### Calculated density, formation energy, elastic constant C44 and elastic constant C13 for crystals that contain titanium

Below are 10 crystals that contain titanium. For each, the density, formation energy, elastic constant C44 and elastic constant C13 were calculated with MACE-MPA-0, using MACE. Whether all of these crystals can be made is not shown by such calculations. Some of them are purely theoretical.

| crystal | structure | density (g/cm³) | formation energy (eV/atom) | C44 (GPa) | C13 (GPa) |
|---|---|---|---|---|---|
| Mg2ZrTiO6 | P4/mmm | 3.703 | -2.584 | 43 | 103.2 |
| TiAlWC | P6_3mc | 8.404 | -0.478 | 135 | 127.3 |
| TiNbN2 | P321 | 6.390 | -1.191 | 94 | 168.3 |
| MgTi2Ga | I-4m2 | 4.506 | -0.109 | 48 | 60.3 |
| TiCu | WC type | 6.362 | 0.108 | 23 | 86.1 |
| HfTiGe2O6 | P4/mmm | 5.997 | -2.187 | 42 | 95.8 |
| Zr3Ti4N7 | R3m | 6.234 | -1.718 | 156 | 178.0 |
| TiTaWN3 | P-6 | 11.810 | -0.878 | 93 | 208.1 |
| ZrTiPb2O6 | P4/mmm | 7.875 | -2.475 | 71 | 105.8 |
| Sr2HfTiO6 | P4/mmm | 6.224 | -3.395 | 92 | 89.7 |

A trend is visible. Crystals with a higher elastic constant C44 mostly show a higher elastic constant C13. Not every pair follows this. TiAlWC has an elastic constant C44 of 135 GPa, and TiTaWN3 one of 93 GPa. The elastic constant C13 of TiAlWC is lower, however, at 127.3 GPa compared with 208.1 GPa. Another exception appears when MgTi2Ga is compared with HfTiGe2O6. MgTi2Ga has a higher elastic constant C44 (48 GPa against 42 GPa). Its elastic constant C13 is still lower (60.3 GPa against 95.8 GPa). At the top of the range lies Zr3Ti4N7, with an elastic constant C44 of 156 GPa. At the bottom lies TiCu, with 23 GPa. The crystals TiTaWN3 and Sr2HfTiO6 have almost equal elastic constant C44 (93 GPa and 92 GPa). Yet their elastic constant C13 is clearly different (208.1 GPa and 89.7 GPa). The 3 crystals that contain nitrogen have a mean elastic constant C44 of 114 GPa. For the others, the mean is 65 GPa.